Films with (10-10) faces and their minimum direct gap and surface energy

Calculations with GPAW at the PBEsol level have now been completed for 8 films with (10-10) faces, and the table gives their minimum direct gap and surface energy.

| crystal | crystal structure | film | minimum direct gap (eV) | surface energy (J/m²) |
|---|---|---|---|---|
| AgCl(10-10) | wurtzite | 3.6 Å | 1.8 | 0.120 |
| GaInS3(10-10) | R32 | 7.4 Å | 1.4 | 0.170 |
| ZnSe(10-10) | wurtzite | 10.4 Å | 1.7 | 0.373 |
| HgS(10-10) | P3_221 | 11.9 Å | 1.6 | 0.374 |
| PbSnS2(10-10) | R-3m | 8.3 Å | 0.5 | 0.410 |
| CuH(10-10) | wurtzite | 12.2 Å | 1.0 | 0.583 |
| Ca2HN(10-10) | P-3m1 | 15.0 Å | 0.7 | 0.864 |
| InN(10-10) | wurtzite | 6.1 Å | 0.6 | 1.277 |

Among these crystals, AgCl(10-10) has the largest minimum direct gap (1.8 eV) and PbSnS2(10-10) the smallest (0.5 eV). Crystals with a larger minimum direct gap mostly have a lower surface energy, though not in every case. The trend does not hold for Ca2HN(10-10) and PbSnS2(10-10). Although Ca2HN(10-10) has the larger minimum direct gap (0.7 eV against 0.5 eV), its surface energy is higher: 0.864 J/m² against 0.410 J/m².